**Values of lattice parameter a and band gap across crystals of space group I4_1/a that contain oxygen**

For 6 crystals of space group I4_1/a that contain oxygen, the lattice parameter a and band gap were calculated with LDA using CP2K 2026.2 and are given below. The column of mean atomic mass is derived from the formula alone.

```
crystal  a (Å)  mean atomic mass (u)  band gap (eV)
ZnNi2O4  5.704                 35.25          0.000
ZnMoO4   4.781                 37.55          1.342
ZnSeO4   4.417                 34.72          2.027
YVO4     4.958                 33.97          2.732
ZrSnO4   5.032                 45.66          3.503
ZrGeO4   4.816                 37.98          4.031
```

Among these crystals, the lattice parameter a of ZnNi2O4 is largest, at 5.704 Å. That of ZnSeO4 is smallest, at 4.417 Å. Across these crystals, the mean atomic mass does not follow the lattice parameter a in any evident way.